### The longitudinal speed of sound and Poisson's ratio of crystals that contain nickel

For 19 crystals that contain nickel, the following table gives the longitudinal speed of sound and Poisson's ratio as calculated with PET-OMat-S in UPET.

<table>
<tr><th>crystal</th><th>longitudinal speed of sound (km/s)</th><th>Poisson's ratio</th></tr>
<tr><td>CdNiTe2 (Cm)</td><td>3.0</td><td>0.42</td></tr>
<tr><td>NiPdBi2 (P-3m1)</td><td>3.4</td><td>0.34</td></tr>
<tr><td>CoNiSn8 (C222)</td><td>3.5</td><td>0.27</td></tr>
<tr><td>FeCoNi4Pt3 (Cm)</td><td>4.2</td><td>0.20</td></tr>
<tr><td>Ni3Ag3Mo2 (Pm)</td><td>4.3</td><td>0.39</td></tr>
<tr><td>CoNiPt (Imm2)</td><td>4.6</td><td>0.27</td></tr>
<tr><td>NaYNi4Si2 (P-6m2)</td><td>4.6</td><td>0.26</td></tr>
<tr><td>MnFe2Ni5Pt4 (Pmm2)</td><td>4.7</td><td>0.27</td></tr>
<tr><td>Co2Ni4Pt3 (C2/m)</td><td>4.8</td><td>0.30</td></tr>
<tr><td>NiPt2Ru (P4/mmm)</td><td>4.8</td><td>0.32</td></tr>
<tr><td>Mn2NiPd (I4/mmm)</td><td>4.8</td><td>0.35</td></tr>
<tr><td>Ni3Pd2 (C2/m)</td><td>5.1</td><td>0.35</td></tr>
<tr><td>Zn2NiCuS8 (P-1)</td><td>5.3</td><td>0.30</td></tr>
<tr><td>Al9Ni2Pt (P4/mmm)</td><td>5.5</td><td>0.37</td></tr>
<tr><td>Al6Ni3PtRu2 (P4/mmm)</td><td>6.0</td><td>0.29</td></tr>
<tr><td>Al3NiCuRh (Amm2)</td><td>6.0</td><td>0.32</td></tr>
<tr><td>Al2NiCu (P-6m2)</td><td>6.2</td><td>0.27</td></tr>
<tr><td>MgNi3C (Pm-3m)</td><td>6.5</td><td>0.33</td></tr>
<tr><td>Fe2CoNiB4 (Pm)</td><td>7.8</td><td>0.29</td></tr>
</table>

- The Poisson's ratio ranges from 0.20 for FeCoNi4Pt3 up to 0.42 for CdNiTe2.
- Knowing the Poisson's ratio of a crystal here tells you little about its longitudinal speed of sound.
- The 3 crystals that contain iron have a mean Poisson's ratio of 0.25. The others average 0.32.